### Calculated density and mean nearest-neighbour distance of crystals that contain tin

The following table gives calculated values of density and mean nearest-neighbour distance for 19 crystals that contain tin. The calculations were carried out in VASP at the revTPSS level. The mean atomic mass is included for comparison. It follows from the formula and is not an outcome of the calculations.

```
crystal                    mean atomic mass (u)  density (g/cm³)  mean nearest-neighbour distance (Å)
AuSn4 (Ccce)                                134            9.014                                 2.85
SnS2 (Fd-3m)                                 61            4.312                                 2.58
Sn3Te2S (P-3m1)                             107            6.172                                 3.03
SnO2 (P4_2/mnm)                              50            6.682                                 2.08
SnP2 (Pa-3)                                  60            4.776                                 2.33
GeSnO4 (I-4m2)                               43            5.702                                 1.94
BaSn2PbO6 (Amm2)                             68            7.928                                 2.19
MgSnSe2 (P4/mmm)                             75            5.184                                 2.89
Mg4SiSnO8 (P3m1)                             27            3.868                                 1.87
Ge3SnO8 (C222)                               39            5.553                                 1.93
Si3Sn (P-4m2)                                51            3.597                                 2.44
ZrTiSn2O6 (P4mm)                             47            5.832                                 2.04
Ge4Sn3C (R3m)                                82            5.717                                 2.33
SnPb4S5 (I4/mmm)                            111            7.107                                 2.93
BaSnO3 (cubic perovskite)                    61            7.048                                 2.25
Sr2TiSnO6 (P4/mmm)                           44            5.614                                 2.14
GeSn3O8 (C222)                               46            5.878                                 1.99
NaSn3 (Cu3Au type)                           95            6.126                                 3.31
Mn2Sn (P6_3/mmc)                             76            8.232                                 2.61
```

A general tendency emerges from the data, in that a larger mean nearest-neighbour distance is usually found in crystals with a higher mean atomic mass. One pair that departs from this trend is BaSn2PbO6 and Si3Sn. Although the mean atomic mass of BaSn2PbO6 is higher (68 u compared with 51 u), its mean nearest-neighbour distance of 2.19 Å is smaller than the 2.44 Å found for Si3Sn.